**Computed mean nearest-neighbour distance, minimum direct gap and density of crystals that contain zirconium**

Below are 9 crystals that contain zirconium. Their mean nearest-neighbour distance, minimum direct gap and density come from calculations with LDA, run in CP2K.

```
crystal	structure	mean nearest-neighbour distance (Å)	minimum direct gap (eV)	density (g/cm³)
ZrSe2	P4_2/nmc	2.6571	0.35	6.1
ZrO2	P4_2/nmc	2.0695	4.07	6.3
ZrGeO4	I4_1/a	1.8154	4.16	6.3
Zr2TiPb3O9	Cmmm	2.0870	2.39	8.3
ZrIN	Pmmn	2.3897	1.10	5.5
ZrPbS2F2	P4mm	2.4304	1.73	6.9
ZrO2	CdI2 type	2.0907	4.26	5.1
ZrO2	rutile	2.0793	3.53	5.5
ZrI4	P2/c	2.7532	1.68	5.2
```

Of all the crystals here, ZrO2 (CdI2 type) has the largest minimum direct gap, with 4.26 eV. The smallest minimum direct gap is found for ZrSe2, with 0.35 eV. Compare the columns for minimum direct gap and mean nearest-neighbour distance. Where the minimum direct gap is larger, the mean nearest-neighbour distance is mostly smaller. The tendency does not hold everywhere. Take ZrO2 (CdI2 type) and ZrO2 (P4_2/nmc). The minimum direct gap of ZrO2 (CdI2 type) is 4.26 eV and that of ZrO2 (P4_2/nmc) is 4.07 eV, so ZrO2 (CdI2 type) has the larger minimum direct gap. Even so, the mean nearest-neighbour distance of ZrO2 (CdI2 type) is larger than that of ZrO2 (P4_2/nmc), 2.0907 Å compared with 2.0695 Å.